Here are mean nearest-neighbour distance, maximum atomic spin moment and density of states near the Fermi level of 9 films with (110) faces that contain iron. Every number comes from a PBEsol calculation in GPAW 26.7.0.

| crystal | crystal structure | film | mean nearest-neighbour distance (Å) | max. spin moment of an atom (μB) | DOS within 0.2 eV of the Fermi level (states/eV per atom) |
|---|---|---|---|---|---|
| FeCo(110) | – | 10 Å, Fe at the surface | 2.392 | 2.8 | 0.66 |
| Fe2CoNi(110) | P4/mmm | 4.1 Å | 2.357 | 2.9 | 0.75 |
| FeCo2Si(110) | Heusler | 5.9 Å | 2.365 | 2.9 | 0.76 |
| TiFeSb(110) | half-Heusler | 6.2 Å | 2.437 | 1.6 | 0.88 |
| Al3Fe2(110) | – | 7 Å, Fe at the surface | 2.338 | 1.2 | 0.94 |
| Fe5Cu2(110) | – | 14 Å, Cu at the surface | 2.425 | 2.3 | 0.99 |
| Fe5Ni2(110) | – | 14 Å, Ni at the surface | 2.393 | 2.5 | 1.03 |
| TiFe2Sn(110) | Heusler | 6.3 Å | 2.529 | 1.6 | 1.05 |
| FeNi2Pt(110) | Pmmm | 4.2 Å | 2.446 | 3.0 | 1.05 |

For the 3 entries that contain cobalt, the average density of states near the Fermi level comes to 0.72 states/eV per atom, and for the remainder to 0.99 states/eV per atom. In most cases, the crystal with the higher density of states near the Fermi level also has the larger mean nearest-neighbour distance. Compare Al3Fe2(110) with FeCo(110): density of states near the Fermi level 0.94 states/eV per atom against 0.66 states/eV per atom, so Al3Fe2(110) has the higher density of states near the Fermi level. Its mean nearest-neighbour distance, 2.338 Å, is still smaller than the 2.392 Å of FeCo(110).